The table below lists the formation energy and mean nearest-neighbour distance of 9 crystals that contain gallium, all calculated with MACE-MPA-0 in MACE.

\begin{tabular}{lrrr}
\hline
crystal & structure & formation energy (eV/atom) & mean nearest-neighbour distance (Å) \\
\hline
GaB3SbAs3 & Pmm2 & 0.110 & 2.1863 \\
Nb15Ga & Pm-3m & -0.041 & 2.8520 \\
GaIn2N3 & I-4m2 & -0.105 & 2.0891 \\
GaIn2Sb3 & Pm & -0.126 & 2.7637 \\
AlGaInSb3 & Imm2 & -0.143 & 2.7182 \\
Ga4As3P & I-42m & -0.376 & 2.4232 \\
SrGa4 & I4/mmm & -0.432 & 2.7670 \\
Ga2SeS & Pmn2\_1 & -0.546 & 2.3779 \\
SrGa2O4 & Cc & -2.381 & 1.9477 \\
\hline
\end{tabular}

We see no clear connection between mean nearest-neighbour distance and formation energy across these crystals. Of all entries, SrGa2O4 has the lowest formation energy and GaB3SbAs3 the highest, at -2.381 eV/atom and 0.110 eV/atom respectively.